I calculated the mean nearest-neighbour distance, formation energy and density of 11 crystals that contain lead with r2SCAN. The program used was VASP 6.6.1. The results are collected in the table. The mean atomic mass follows from the formula alone. No calculation was needed for it. The calculations say nothing about whether a crystal can be made. Some of the crystals in this list are only on paper.

| crystal | structure | mean atomic mass (u) | mean nearest-neighbour distance (Å) | formation energy (eV/atom) | density (g/cm³) |
|---|---|---|---|---|---|
| Ag2Pb | P6/mmm | 141 | 2.921 | 0.1384 | 10.8 |
| Pd2PbO3 | Cmmm | 78 | 2.136 | -0.5980 | 8.8 |
| SnPb3C2 | P-3m1 | 127 | 2.114 | 0.8746 | 8.4 |
| La2SnPbO6 | P4/mmm | 70 | 2.257 | -2.0708 | 7.6 |
| CdSn2Pb2Te5 | P4mm | 140 | 3.111 | -0.1839 | 7.3 |
| Cd3PbSe4 | Pm-3m | 108 | 2.910 | -0.6098 | 7.2 |
| MgSn2Pb2Te5 | P4mm | 131 | 3.112 | -0.2412 | 6.9 |
| Al2PbC2 | P-3m1 | 57 | 2.213 | 0.2690 | 6.6 |
| Cu2HgPbS4 | I-42m | 83 | 2.371 | -0.2949 | 6.2 |
| CdPbSeS | P6_3mc | 108 | 2.669 | -0.6275 | 6.2 |
| Mg5Pb | R32 | 55 | 3.190 | -0.0277 | 3.9 |

Among these crystals, the formation energy is highest for SnPb3C2, with 0.8746 eV/atom. It is lowest for La2SnPbO6, with -2.0708 eV/atom. The mean atomic mass does not show a clear connection to the formation energy here.